**Films with (11-20) faces: surface energy and mean nearest-neighbour distance**

Listed below are 12 films with (11-20) faces with their surface energy and mean nearest-neighbour distance, each worked out in MACE 0.3.16 with MACE-MPA-0+D3(BJ).

| crystal | crystal structure | film | surface energy (J/m²) | mean nearest-neighbour distance (Å) |
|---|---|---|---|---|
| LiTaO3(11-20) | R3c | 5.1 Å | 1.323 | 1.882 |
| MgPbO3(11-20) | R3c | 8.1 Å | 1.363 | 2.068 |
| Ga4CdSb4S(11-20) | R3m | 4.3 Å | 0.537 | 2.550 |
| GaInN2(11-20) | R-3m | 9.4 Å | 1.702 | 2.024 |
| GaAlN2(11-20) | P3m1 | 9.4 Å | 2.224 | 1.870 |
| Rb2LiFeF6(11-20) | P-3m1 | 12.1 Å | 0.464 | 2.125 |
| Mg3Se2S(11-20) | P3m1 | 8.3 Å | 0.656 | 2.456 |
| InSb(11-20) | wurtzite | 7.0 Å | 0.534 | 2.814 |
| GaAlSb2(11-20) | R3m | 4.4 Å | 0.626 | 2.636 |
| ZnS(11-20) | R3m | 5.8 Å | 0.716 | 2.288 |
| InCdSbS(11-20) | R3m | 11.0 Å | 0.457 | 2.598 |
| ZnHgS2(11-20) | R3m | 4.0 Å | 0.383 | 2.341 |

No crystal here goes above the mean nearest-neighbour distance of InSb(11-20), which is 2.814 Å, or below that of GaAlN2(11-20), which is 1.870 Å. On the whole, crystals with a larger mean nearest-neighbour distance have a lower surface energy, though not every pair follows this. GaAlSb2(11-20) goes against this: its mean nearest-neighbour distance is larger than that of ZnHgS2(11-20) (2.636 Å against 2.341 Å), yet its surface energy is higher (0.626 J/m² against 0.383 J/m²). The mean nearest-neighbour distance of LiTaO3(11-20), 1.882 Å, is very close to that of GaAlN2(11-20), 1.870 Å. Their surface energy is not: 1.323 J/m² for LiTaO3(11-20) and 2.224 J/m² for GaAlN2(11-20).